### Table of ionisation energy, electron affinity and minimum direct gap for sheets that contain sulfur

This entry collects the ionisation energy, electron affinity and minimum direct gap of 7 sheets that contain sulfur. The values are results of PBE0@PBE calculations performed with GPAW. Before these calculations, the structures were relaxed with a different method, r2SCAN+D3(BJ).

| crystal | form | ionisation energy (eV) | electron affinity (eV) | minimum direct gap (eV) |
|---|---|---|---|---|
| Pd3P2S8 | 2 layers | 7.719 | 4.146 | 3.62 |
| ZrSn3S8 | 2 layers | 7.595 | 5.125 | 2.89 |
| GeSn3S8 | single layer | 7.575 | 4.842 | 2.79 |
| HfS2 | 4 layers | 7.246 | 4.477 | 3.63 |
| InS | 2 layers | 6.918 | 4.097 | 2.84 |
| HfS3 | single layer | 6.825 | 4.077 | 2.75 |
| GaS | 2 layers | 6.775 | 3.274 | 3.93 |

The largest minimum direct gap in the table belongs to GaS (3.93 eV). The smallest is that of HfS3 (2.75 eV). For the crystals listed, knowledge of the minimum direct gap gives little indication of the electron affinity.